The table below lists Fermi velocity, density, density of states near the Fermi level and volume per atom for 11 crystals of the CsCl type that contain indium. These are calculated values, obtained with PBE using VASP 6.6.1.

| crystal | mean Fermi velocity (×10⁵ m/s) | density (g/cm³) | DOS within 0.2 eV of the Fermi level (states/eV per atom) | volume per atom (Å³) |
|---|---|---|---|---|
| AlIn | 14.072 | 5.226 | 0.466 | 22.530 |
| InSi | 12.948 | 5.567 | 0.514 | 21.311 |
| InSn | 12.625 | 6.959 | 0.549 | 27.862 |
| InPb | 12.448 | 8.944 | 0.522 | 29.891 |
| LiIn | 12.222 | 5.161 | 0.313 | 19.589 |
| InBi | 10.953 | 9.046 | 0.620 | 29.720 |
| NaIn | 10.557 | 4.189 | 0.522 | 27.314 |
| CaIn | 8.758 | 4.438 | 0.499 | 28.981 |
| InTe | 7.112 | 6.888 | 0.671 | 29.221 |
| HfIn | 3.759 | 11.046 | 1.295 | 22.047 |
| TiIn | 2.361 | 6.958 | 1.458 | 19.413 |

The volume per atom does not say much about the density here. The two do not follow any clear pattern. To get the density, take the mean atomic mass in u, divide it by the volume per atom in Å³, and multiply by 1.6605. The result is in g/cm³. At the top end of the volume per atom column sits InPb with 29.891 Å³. At the bottom end sits TiIn with 19.413 Å³.